The table lists the outward shift of the neighbours and defect formation energy of 17 point defects in crystals that contain oxygen, calculated with PET-OMat-S in UPET.

| crystal | crystal structure | defect | mean outward shift of neighbours (Å) | defect formation energy (eV) |
|---|---|---|---|---|
| Si2GeO6 | C2 | Si-on-Ge antisite, cell of 36 atoms | -0.124 | -3.587 |
| HfTi3O8 | P-4m2 | Hf-on-Ti antisite (site 2 of 2), cell of 48 atoms | 0.080 | -1.383 |
| Li2TaNbO6 | R3 | Ta-on-Nb antisite, cell of 40 atoms | -0.014 | -1.181 |
| AlInCu2O4 | P-3m1 | Al-on-Cu antisite, cell of 32 atoms | -0.133 | -0.593 |
| TaAgO3 | R-3c | Ag vacancy, cell of 39 atoms | 0.054 | -0.203 |
| TiO | P-62m | O vacancy, cell of 35 atoms | -0.027 | 0.123 |
| La2O3 | P-3m1 | O vacancy (6-fold site), −1% biaxial strain in the (0001) plane, cell of 29 atoms | 0.069 | 0.521 |
| HfO2 | P2_1/c | O vacancy (4-fold site), cell of 23 atoms | -0.003 | 1.006 |
| Ta2O5 | C2/c | O vacancy (site 3 of 3), cell of 27 atoms | -0.025 | 2.224 |
| Si3GeO8 | Cmmm | Ge-on-Si antisite (site 1 of 2), cell of 24 atoms | 0.068 | 3.208 |
| MgZn2O3 | Cmc2_1 | Zn vacancy (site 1 of 2), cell of 23 atoms | 0.180 | 5.589 |
| Mg2AlIn3O8 | R-3m | In vacancy, cell of 27 atoms | 0.166 | 7.638 |
| MgZnO2 | Pmn2_1 | Mg vacancy, +0.8% biaxial strain in the (001) plane, cell of 31 atoms | 0.235 | 8.010 |
| SrTiO3 | I4/mcm | Sr vacancy, cell of 39 atoms | 0.069 | 8.037 |
| CuAgPO4 | P2_1/c | Ag-on-P antisite, cell of 28 atoms | 0.471 | 9.184 |
| LaAlO3 | I4/mcm | Al vacancy, cell of 39 atoms | 0.120 | 11.548 |
| AlInO3 | C2/m | Al vacancy, cell of 29 atoms | 0.179 | 12.046 |

The outward shift of the neighbours is largest for the Ag-on-P antisite in CuAgPO4, at 0.471 Å, and smallest for the Al-on-Cu antisite in AlInCu2O4, at -0.133 Å. As a rule, though not always, a higher defect formation energy comes with a larger outward shift of the neighbours. The O vacancy in Ta2O5 does not follow this pattern: its defect formation energy is higher than that of the Hf-on-Ti antisite in HfTi3O8 (2.224 eV against -1.383 eV), yet its outward shift of the neighbours is smaller (-0.025 Å against 0.080 Å).

Defect energies are given for neutral defects, with atoms exchanged with the pure elements.